For 9 crystals of space group P-43m, the volume per atom and lattice thermal conductivity at 300 K were calculated with PET-OMat-S+D3(BJ) using UPET. The results are collected in the following table. The mean atomic mass listed in the table is not a result of the calculations but follows directly from the chemical formula.

| crystal | volume per atom (Å³) | mean atomic mass (u) | lattice thermal conductivity at 300 K (W/(m K)) |
|---|---|---|---|
| Ga3InP4 | 21.47 | 56 | 50.7 |
| ZnCd3Te4 | 32.97 | 114 | 3.9 |
| Mg3CdSe4 | 26.54 | 63 | 6.4 |
| Be3CdSe4 | 19.45 | 57 | 11.9 |
| In4BiP3 | 28.48 | 95 | 6.8 |
| Ga3InAs4 | 24.34 | 78 | 17.8 |
| In4AsP3 | 26.30 | 78 | 37.8 |
| In4SbP3 | 27.79 | 84 | 15.4 |
| Zn3CdTe4 | 29.74 | 102 | 6.7 |

At the two ends of the range in lattice thermal conductivity at 300 K are ZnCd3Te4, with 3.9 W/(m K), and Ga3InP4, with 50.7 W/(m K). A larger volume per atom mostly goes together with a lower lattice thermal conductivity at 300 K in this table. Not every pair follows the trend, however. In4AsP3 has a larger volume per atom than Be3CdSe4, with 26.30 Å³ compared with 19.45 Å³, but its lattice thermal conductivity at 300 K of 37.8 W/(m K) is higher than the 11.9 W/(m K) of Be3CdSe4. The tendency likewise fails for In4BiP3 relative to Mg3CdSe4. With values of 28.48 Å³ and 26.54 Å³, the volume per atom of In4BiP3 is larger, whereas its lattice thermal conductivity at 300 K (6.8 W/(m K)) is higher than that of Mg3CdSe4 (6.4 W/(m K)). Mg3CdSe4 and In4AsP3 differ little in volume per atom, with 26.54 Å³ and 26.30 Å³ respectively, but considerably in lattice thermal conductivity at 300 K, with 6.4 W/(m K) and 37.8 W/(m K). Averaged over the 5 crystals that contain indium, the lattice thermal conductivity at 300 K is 25.7 W/(m K). For the others, the average is 7.2 W/(m K). The sequence In4AsP3 37.8 W/(m K), In4SbP3 15.4 W/(m K), In4BiP3 6.8 W/(m K) replaces one element by the next heavier member of its group, and the lattice thermal conductivity at 300 K decreases at every step.